**Calculated mean nearest-neighbour distance, density and formation energy for crystals of space group P1**

Below, the mean nearest-neighbour distance, density and formation energy are listed for 19 crystals of space group P1. These values were obtained from calculations with r2SCAN in the unnamed plane-wave code. The column with the mean atomic mass is given by the formula alone and is not a calculated result.

| crystal | mean nearest-neighbour distance (Å) | density (g/cm³) | formation energy (eV/atom) | mean atomic mass (u) |
|---|---|---|---|---|
| TaNbTe5Se3 | 2.76 | 6.9 | -0.42 | 114.88 |
| Co6PtRh4Ir | 2.53 | 12.5 | -0.02 | 96.04 |
| PtSn3P2 | 2.52 | 7.4 | -0.27 | 102.19 |
| AlGa2In3As6 | 2.50 | 5.2 | -0.44 | 80.03 |
| AlGa5Sb2As4 | 2.49 | 5.1 | -0.38 | 76.57 |
| ZnCu2GeTe3Se | 2.48 | 5.9 | -0.27 | 90.86 |
| Al4Ga2SbAs3P2 | 2.42 | 4.0 | -0.53 | 54.65 |
| In4Cu4Te3SeS4 | 2.41 | 5.5 | -0.48 | 81.47 |
| AlTlCu2SeS3 | 2.34 | 5.3 | -0.61 | 66.70 |
| BeCu2GeTeSe3 | 2.33 | 5.5 | -0.38 | 71.66 |
| Ge3Se4O2 | 2.04 | 4.5 | -0.65 | 62.86 |
| Y2Ga9InN12 | 1.96 | 5.9 | -0.69 | 45.34 |
| Ta5NbO15 | 1.93 | 7.7 | -3.00 | 58.94 |
| Cu5SbAsO10 | 1.83 | 5.5 | -0.95 | 39.67 |
| Ti3GeN4O2 | 1.82 | 3.2 | -1.66 | 30.43 |
| YAl6GaO12 | 1.81 | 4.1 | -3.14 | 25.63 |
| TaV3O10 | 1.74 | 5.4 | -2.59 | 35.27 |
| TiSiSnO6 | 1.71 | 3.7 | -2.57 | 32.30 |
| Si3GeO8 | 1.62 | 2.3 | -2.65 | 23.74 |

A tendency can be seen for the density to be higher where the mean atomic mass is higher. This does not hold for AlGa2In3As6 and Y2Ga9InN12. The mean atomic mass of AlGa2In3As6 is higher (80.03 u against 45.34 u), but its density is lower, at 5.2 g/cm³ against 5.9 g/cm³. For AlGa2In3As6 a volume per atom of 25.5 Å³ is found, compared with 12.7 Å³ for Y2Ga9InN12. Density being the mean atomic mass over the volume per atom, this larger volume accounts for AlGa2In3As6 being less dense than Y2Ga9InN12 despite its heavier atoms. In4Cu4Te3SeS4 and Ta5NbO15 also depart from the tendency. Of the two, the higher mean atomic mass belongs to In4Cu4Te3SeS4 (81.47 u versus 58.94 u), whereas the density of In4Cu4Te3SeS4, 5.5 g/cm³, is lower than the 7.7 g/cm³ of Ta5NbO15. The lower density of In4Cu4Te3SeS4 compared with Ta5NbO15 is explained by the volume per atom, which is 24.8 Å³ for In4Cu4Te3SeS4 and 12.8 Å³ for Ta5NbO15. Since density is mean atomic mass over volume per atom, this more than makes up for the heavier atoms of In4Cu4Te3SeS4. The density ranges from 2.3 g/cm³ for Si3GeO8 to 12.5 g/cm³ for Co6PtRh4Ir.